Each row gives one of 9 crystals that contain tin. The columns hold the mean nearest-neighbour distance, density, formation energy and bulk modulus, as calculated with SevenNet-l3i5 in SevenNet.

| crystal | mean nearest-neighbour distance (Å) | density (g/cm³) | formation energy (eV/atom) | bulk modulus (GPa) |
|---|---|---|---|---|
| Si5Sn3 (Pm) | 2.47 | 3.99 | 0.1628 | 55 |
| Si3Ge3Sn2 (Cm) | 2.45 | 4.48 | 0.0787 | 63 |
| CdSnAs2 (I-42d) | 2.67 | 5.36 | -0.1444 | 48 |
| TiSn3Se4S4 (C2/m) | 2.57 | 4.63 | -0.5520 | 32 |
| SrCaSn2Se6 (Fm-3m) | 2.86 | 4.74 | -0.6081 | 46 |
| IrSnO4 (Cmmm) | 2.02 | 8.72 | -1.1534 | 211 |
| SnO2 (fluorite) | 2.23 | 7.36 | -1.3954 | 186 |
| ZrTiSn2O6 (R3m) | 2.03 | 5.54 | -2.3275 | 105 |
| Sr2TaSnO6 (C2/m) | 2.14 | 6.60 | -2.5554 | 116 |

Sorting by bulk modulus roughly sorts by mean nearest-neighbour distance in the opposite direction. The match is not exact. SnO2 and ZrTiSn2O6 do not fit the tendency. The bulk modulus is 186 GPa for SnO2 and 105 GPa for ZrTiSn2O6. The mean nearest-neighbour distance is 2.23 Å for SnO2 and 2.03 Å for ZrTiSn2O6, so the mean nearest-neighbour distance of SnO2 is larger. The mean bulk modulus is 154 GPa for the 4 crystals that contain oxygen. It is 49 GPa for the remaining ones.

Calculations of this kind do not show whether all of these crystals can be made. Some exist only on paper.